This table presents the elastic constant C44, volume per atom, elastic constant C11 and maximum zone-centre phonon frequency without LO shift of 13 crystals of space group F-43m. The values were computed with PET-OMat-S using UPET 0.3.1.

```
crystal   C44 (GPa)  volume per atom (Å³)  C11 (GPa)  max. phonon at Γ, no LO shift (cm⁻¹)
NaYCo4O8      54.75                 10.71      173.1                                   731
AlCo4Mo      102.65                 11.79      292.5                                   414
TiCo4Mo      121.80                 12.06      313.9                                   377
MnNiPdGe      47.34                 13.66      121.8                                   211
ZnNiAuPd      83.73                 14.36      137.8                                   187
GdMgCo4       38.22                 14.45      140.2                                   263
MnNiAgGe      23.93                 14.52       96.7                                   194
Ni2AgSn       48.74                 15.01      115.7                                   188
AlNiAg2       34.32                 15.10      115.3                                   219
TiIrWMo       99.40                 15.45      379.7                                   238
Li2CuSn       53.99                 15.58       74.2                                   371
ScZrPt4      113.65                 17.65      276.6                                   260
Mg2CdPb       11.74                 25.17       37.3                                   171
```

The elastic constant C44 ranges from 11.74 GPa for Mg2CdPb to 121.80 GPa for TiCo4Mo. A higher elastic constant C44 is usually accompanied by a higher elastic constant C11 in this table. Not every pair follows the trend. Li2CuSn, whose elastic constant C44 is higher than that of GdMgCo4 (53.99 GPa versus 38.22 GPa), has an elastic constant C11 of 74.2 GPa, which is lower than the 140.2 GPa found for GdMgCo4. A further counterexample is provided by ScZrPt4 and TiIrWMo. Although the elastic constant C44 of ScZrPt4 is higher (113.65 GPa against 99.40 GPa), its elastic constant C11 is lower, at 276.6 GPa as opposed to 379.7 GPa for TiIrWMo. A mean elastic constant C44 of 107.95 GPa is found for the 3 entries that contain molybdenum, against 51.04 GPa for the rest of the table.